The table below lists electronic permittivity, formation energy and longitudinal speed of sound for 8 crystals that contain caesium, calculated with PBEsol in VASP 6.6.1.

| crystal | structure | electronic relative permittivity | formation energy (eV/atom) | longitudinal speed of sound (km/s) |
|---|---|---|---|---|
| CsNa3F4 | Pm-3m | 2.1 | -2.4662 | 4.246 |
| CsZnCl3 | cubic perovskite | 4.0 | -1.5012 | 4.135 |
| CsBiS2 | R-3m | 8.0 | -0.8079 | 3.550 |
| CsRb5O6 | Imm2 | 2.9 | -1.0938 | 3.194 |
| Cs2LiGaH4F2 | C2/m | 3.2 | -1.1193 | 3.172 |
| CsKS3 | Cmc2_1 | 4.2 | -0.8540 | 3.074 |
| Cs3LiBr4 | Pm-3m | 2.7 | -1.6912 | 2.503 |
| Cs3BiSbBr9 | P3m1 | 4.4 | -1.3669 | 2.094 |

At the top of the formation energy range is CsBiS2 with -0.8079 eV/atom. At the bottom is CsNa3F4 with -2.4662 eV/atom. Crystals with a higher formation energy mostly have a higher electronic permittivity as well. An exception: CsRb5O6 has a formation energy of -1.0938 eV/atom against -1.5012 eV/atom for CsZnCl3, so the higher value, but an electronic permittivity of 2.9 against 4.0, which is lower.